# Computed density and mean nearest-neighbour distance for crystals of three elements

We calculate the density and mean nearest-neighbour distance of 8 crystals of three elements with r2SCAN, using the unnamed plane-wave code, and collect the values in the table below. Unlike the other columns, the mean atomic mass requires no calculation beyond the formula.

```
crystal,density (g/cm³),mean nearest-neighbour distance (Å),mean atomic mass (u)
NbWO4 (Cmmm),8.273,1.9889,56.79
LiCo2O4 (spinel),5.038,1.8834,26.97
Zr4AgAu (P4/mmm),8.733,3.0035,111.62
SrCaO2 (P4/mmm),4.253,2.4966,39.92
Pt4Bi3Sb5 (R3),11.622,2.7160,168.00
Ca4As2O (I4/mmm),3.423,2.5677,46.59
MoTeS (F-43m),6.219,2.5248,85.20
Ru2Mo3N5 (P-6m2),9.072,2.0979,56.00
```

In general, the mean atomic mass rises with the mean nearest-neighbour distance, although not in every case. SrCaO2 departs from this tendency: its mean nearest-neighbour distance is larger than that of NbWO4 (2.4966 Å against 1.9889 Å), yet its mean atomic mass is lower (39.92 u against 56.79 u). Of all entries, Zr4AgAu reaches the largest mean nearest-neighbour distance (3.0035 Å), while LiCo2O4 shows the smallest (1.8834 Å).